For 15 crystals that contain nitrogen we computed the minimum direct gaps at the PBE level in CP2K 2026.2. The results are given in the following table. We took structures that had already been relaxed with PBEsol. The mean atomic mass in the table comes straight from the formula, not from the calculations.

```
crystal             mean atomic mass (u)  minimum direct gap (eV)
Si5GeN8 (F-43m)                     23.2                      3.5
YAl7N8 (P4/mmm)                     24.4                      0.4
Al5InN6 (P3m1)                      27.8                      1.6
Mg2ZnN2 (I4/mmm)                    28.4                      0.5
Y2Al5GaN8 (P4/mmm)                  30.9                      1.8
YSc2AlN4 (Cm)                       32.7                      0.7
YAl2GaN4 (P2/m)                     33.6                      1.4
Al2GaInN4 (P4/mmm)                  36.8                      2.3
Sc3InN4 (I4/mmm)                    38.2                      0.7
Sc2In2BN5 (R3m)                     40.0                      1.4
Sc2GaIn2N5 (R3m)                    45.9                      1.5
AlGaIn2N4 (Pm)                      47.8                      0.7
Sr3GaN3 (P6_3/m)                    53.5                      0.8
SrTaNO2 (Pmc2_1)                    62.9                      1.2
Lu3InN4 (C2/m)                      87.0                      1.4
```

The mean atomic mass does not follow the minimum direct gap in any obvious way here. Looking at the minimum direct gap, Si5GeN8 comes out on top with 3.5 eV, and YAl7N8 comes last with 0.4 eV.